We ran PBEsol calculations in the unnamed plane-wave code for 10 zirconium vacancies. The table shows the resulting outward shift of the neighbours and density of states near the Fermi level.

| crystal | crystal structure | defect | mean outward shift of neighbours (Å) | DOS within 0.4 eV of the Fermi level (states/eV per atom) |
|---|---|---|---|---|
| Zr2HfTiSi8 | Cm | Zr vacancy (site 2 of 2), cell of 35 atoms | -0.14 | 0.2 |
| Zr2Sb | I4/mmm | Zr vacancy (8-fold site), cell of 29 atoms | -0.13 | 0.7 |
| Zr2HfTiSi4 | Pm | Zr vacancy (site 1 of 2), cell of 31 atoms | -0.10 | 0.4 |
| ZrZn3Ni2 | P6/mmm | Zr vacancy, cell of 35 atoms | 0.01 | 0.6 |
| ZrHfN2 | P4/mmm | Zr vacancy, +1% biaxial strain in the (001) plane, cell of 31 atoms | 0.05 | 0.3 |
| Zr3TiNb2N6 | Cm | Zr vacancy (site 3 of 3), cell of 23 atoms | 0.07 | 0.3 |
| Zr2Hf3N5 | R-3m | Zr vacancy, cell of 29 atoms | 0.07 | 0.3 |
| Zr4CN3 | P4/mmm | Zr vacancy (site 3 of 3), +2.4% biaxial strain in the (001) plane, cell of 31 atoms | 0.09 | 0.3 |
| ZrHfC2 | R-3m | Zr vacancy, cell of 27 atoms | 0.10 | 0.3 |
| Zr4O | R-3 | Zr vacancy (14-fold site), cell of 29 atoms | 0.10 | 0.8 |

Across the table, the density of states near the Fermi level ranges from 0.2 states/eV per atom for the Zr vacancy in Zr2HfTiSi8 to 0.8 states/eV per atom for the Zr vacancy in Zr4O. We see no clear link between the density of states near the Fermi level and the outward shift of the neighbours here. Crystals that contain hafnium (5 of them) average 0.3 states/eV per atom in density of states near the Fermi level, the rest 0.5 states/eV per atom.